The table below holds calculated values of maximum zone-centre phonon frequency without LO shift and volume per atom for 6 crystals that contain selenium. All of them come from Stillinger-Weber runs in LAMMPS 22 Jul 2025. Such calculations leave open whether all these crystals can be made, and several of them exist only as calculated structures.

| crystal | max. phonon at Γ, no LO shift (cm⁻¹) | volume per atom (Å³) |
|---|---|---|
| Hg10TeSe8S (Cm) | 329.29 | 28.33 |
| Cd6Te2SeS3 (Pmm2) | 371.51 | 28.12 |
| Hg5TeSe2S2 (Imm2) | 339.18 | 27.86 |
| Cd5HgSe2S4 (P3m1) | 373.56 | 25.81 |
| Cd3Hg2SeS4 (R3m) | 374.91 | 25.52 |
| Zn3Cd3Se2S4 (P3m1) | 442.87 | 23.17 |

Hg10TeSe8S has the largest volume per atom in the table, 28.33 Å³, and Zn3Cd3Se2S4 the smallest, 23.17 Å³. The table shows a tendency for the maximum zone-centre phonon frequency without LO shift to decrease as the volume per atom increases. Cd6Te2SeS3 and Hg5TeSe2S2 go against this tendency: Cd6Te2SeS3 has the larger volume per atom (28.12 Å³ against 27.86 Å³), yet its maximum zone-centre phonon frequency without LO shift is higher (371.51 cm⁻¹ against 339.18 cm⁻¹).